A table of minimum direct gap, density and volume per atom for crystals of space group I4/mmm

We calculated the minimum direct gap, density and volume per atom for 19 crystals of space group I4/mmm, using HSE06 in VASP, and collected the results in the table that follows. The mean atomic mass column is different from the others, since it comes straight from the formula rather than from any calculation.

```
crystal     minimum direct gap (eV)  density (g/cm³)  mean atomic mass (u)  volume per atom (Å³)
Sr2SiO4                       6.261             5.29                  38.2                  12.0
Sr2TiO4                       3.744             5.03                  41.0                  13.6
Sr2SnO4                       4.915             5.72                  51.1                  14.8
Rb2Li2Br2O                    3.366             3.48                  51.5                  24.6
MgGe2SeS2                     0.879             4.36                  52.1                  19.9
BaO2                          3.797             5.67                  56.4                  16.5
Rb2K2Br2O                     2.144             2.97                  60.7                  34.0
Ba2ZrO4                       4.820             6.07                  61.4                  16.8
Sr2PbO4                       3.291             6.56                  63.8                  16.1
Ba2SnO4                       4.790             6.64                  65.3                  16.4
InO                           1.628             5.96                  65.4                  18.2
MgSn2SeS2                     1.118             4.69                  67.5                  23.9
ZrPb2O4                       2.842             8.63                  81.4                  15.7
Cs2Rb2Br2O                    1.485             3.48                  87.5                  41.7
Sr2HfSe4                      1.243             5.42                  95.7                  29.3
MgPb2SeS2                     1.787             6.49                  97.0                  24.8
Ba2HfSe4                      1.365             5.89                 109.9                  31.0
Bi2TeO2                       1.734             9.57                 115.5                  20.0
HfPb2Se4                      0.874             7.50                 129.8                  28.7
```

- Sr2SiO4 comes out with the largest minimum direct gap in the table, 6.261 eV, while HfPb2Se4 has the smallest, 0.874 eV.
- On the whole, the larger the minimum direct gap, the smaller the volume per atom, as a rule rather than without fail.
- Compare Rb2K2Br2O with MgGe2SeS2. The minimum direct gap is larger for Rb2K2Br2O (2.144 eV against 0.879 eV), but the volume per atom of Rb2K2Br2O is larger (34.0 Å³ against 19.9 Å³).
- The series MgGe2SeS2 0.879 eV, MgSn2SeS2 1.118 eV, MgPb2SeS2 1.787 eV swaps a single element for the next one down its group, and the minimum direct gap goes up each time.